For 8 crystals that contain germanium the table gives effective electron mass and effective hole mass. The numbers were calculated with PBEsol, run in VASP.

```
crystal,electron mass (mₑ),hole mass (mₑ)
Zn2Cd2Ge3SnO12 (R3),0.196,3.11
GeSnF4 (C222_1),0.758,1.76
HfSiGe2O8 (Pm),0.398,1.51
GeSnO4 (P2_1/c),0.194,1.44
SiGeO4 (I4_1md),0.342,1.26
Sc2Ge2Te5 (P-3m1),0.473,0.70
GeSeS (C2),0.607,0.52
Si3Ge2 (R-3m),0.266,0.16
```

The effective electron mass spans from GeSnO4, at 0.194 mₑ, to GeSnF4, at 0.758 mₑ. There is no clear pattern between effective electron mass and effective hole mass across these crystals. Split the table: the 4 crystals that contain oxygen average 0.283 mₑ in effective electron mass, the remaining ones 0.526 mₑ. With effective electron mass values of 0.196 mₑ and 0.194 mₑ, Zn2Cd2Ge3SnO12 and GeSnO4 are close. Their effective hole masses, 3.11 mₑ and 1.44 mₑ, are far apart.